Band gap, elastic constant C12 and elastic constant C33 for a set of crystals that contain sodium

Unnamed-code calculations with r2SCAN gave the band gap, elastic constant C12 and elastic constant C33 of the 6 crystals that contain sodium in the table.

```
crystal	structure	band gap (eV)	C12 (GPa)	C33 (GPa)
NaTaO3	R3c	3.41	75.9	240.9
KNa2AgO2	I4mm	2.19	13.5	69.4
Na2TaNbO6	P4/mmm	2.13	77.7	462.4
KNa2CuO2	I4mm	2.01	15.2	56.3
Na2Te	P6_3/mmc	1.71	32.0	26.6
NaZnGe	P4/nmm	0.00	19.4	53.3
```

No crystal in the table exceeds NaTaO3 in band gap (3.41 eV), and none falls below NaZnGe (0.00 eV). In this table, a larger band gap usually comes with a higher elastic constant C33. An exception: NaTaO3 has a larger band gap than Na2TaNbO6 (3.41 eV against 2.13 eV), yet its elastic constant C33 is lower (240.9 GPa against 462.4 GPa).